### Table of surface energy and mean nearest-neighbour distance for films that contain strontium

Calculated surface energy and mean nearest-neighbour distance of 11 films that contain strontium. Method PET-OMAD-S, program UPET.

| crystal | crystal structure | film | surface energy (J/m²) | mean nearest-neighbour distance (Å) |
|---|---|---|---|---|
| SrMg(110) | CsCl type | 17.8 Å | 0.398 | 3.4941 |
| SrS(001) | rock salt | 14.8 Å | 0.424 | 2.9567 |
| SrMg2As2(10-11) | P-3m1 | 13.5 Å | 0.512 | 2.7394 |
| SrZnCdAs2(11-20) | P3m1 | 8.6 Å | 0.615 | 2.6456 |
| SrScSi2Sn2(010) | Amm2 | 8.5 Å | 0.624 | 2.8296 |
| SrCu2Sb2(100) | P4/nmm | 9.0 Å | 0.627 | 2.7011 |
| SrGa4(100) | I4/mmm | 8.8 Å | 0.657 | 2.7231 |
| SrSi(001) | Cmcm | 8.1 Å | 0.715 | 2.7847 |
| SrAl2Si2(11-20) | P-3m1 | 10.4 Å | 0.914 | 2.6073 |
| Sr2ZrTiO6(100) | I4/m | 11.2 Å | 1.071 | 2.0412 |
| Sr2ZrHfN4(010) | C2/m | 6.7 Å | 1.426 | 2.1671 |

Surface energy tends to fall as mean nearest-neighbour distance rises in this table. An exception is SrSi(001): its mean nearest-neighbour distance is larger than that of SrZnCdAs2(11-20) (2.7847 Å against 2.6456 Å), yet its surface energy is higher (0.715 J/m² against 0.615 J/m²). Of all entries, Sr2ZrHfN4(010) has the highest surface energy and SrMg(110) the lowest surface energy, with 1.426 J/m² and 0.398 J/m².